The following table gives 21 crystals that contain oxygen together with their density and mean nearest-neighbour distance, as obtained from PET-OMAD-S calculations run in UPET.

```
crystal             density (g/cm³)  mean nearest-neighbour distance (Å)
ZrSi3O8 (P3)                   2.26                               1.6463
TiSi2O6 (C2/c)                 3.15                               1.6519
KIO4 (I4_1/a)                  3.62                               1.9912
ScGaSi2O7 (C2)                 3.93                               1.7047
Li3NbO4 (I-43m)                4.01                               1.9743
LiCuO (I4/mmm)                 4.30                               1.8724
W2MoS6O3 (Cmmm)                4.33                               2.1161
HfTiO4 (Pmc2_1)                4.40                               1.8936
ZrTi3O8 (C2/m)                 4.61                               1.9577
MgZnMo2O8 (P2)                 5.22                               1.8585
ZnSiO3 (Imm2)                  5.37                               1.8313
Zn4Se3O (P-43m)                5.54                               2.1884
NaOs2O6 (Fd-3m)                6.50                               2.0343
LaScAlBiO6 (R3)                6.59                               2.0344
Sr2HfNbO6 (P4/mmm)             6.73                               2.1872
Lu2TaNbO8 (Immm)               8.05                               2.0068
HfSnO4 (Pmmm)                  8.14                               2.0734
ZrHf2NbO8 (Pmm2)               8.59                               2.0480
TaNbW2O8 (Cmmm)                9.36                               1.9934
AlHgO2 (R-3m)                  9.42                               2.1361
Hf3SnO8 (P-4m2)                9.79                               2.0416
```

Of all the crystals in the table, Zn4Se3O has the largest mean nearest-neighbour distance, at 2.1884 Å, and ZrSi3O8 the smallest mean nearest-neighbour distance, at 1.6463 Å. The mean nearest-neighbour distance follows the density fairly well here. In most pairs of crystals, the one with the higher density also has the larger mean nearest-neighbour distance. One exception is worth pointing out: TaNbW2O8 has a higher density than W2MoS6O3 (9.36 g/cm³ against 4.33 g/cm³), but its mean nearest-neighbour distance is smaller, 1.9934 Å compared with 2.1161 Å. Comparing ZnSiO3 with KIO4 gives another counterexample. The density of ZnSiO3, at 5.37 g/cm³, is higher than the 3.62 g/cm³ of KIO4, whereas its mean nearest-neighbour distance, at 1.8313 Å, is smaller than the 1.9912 Å found for KIO4.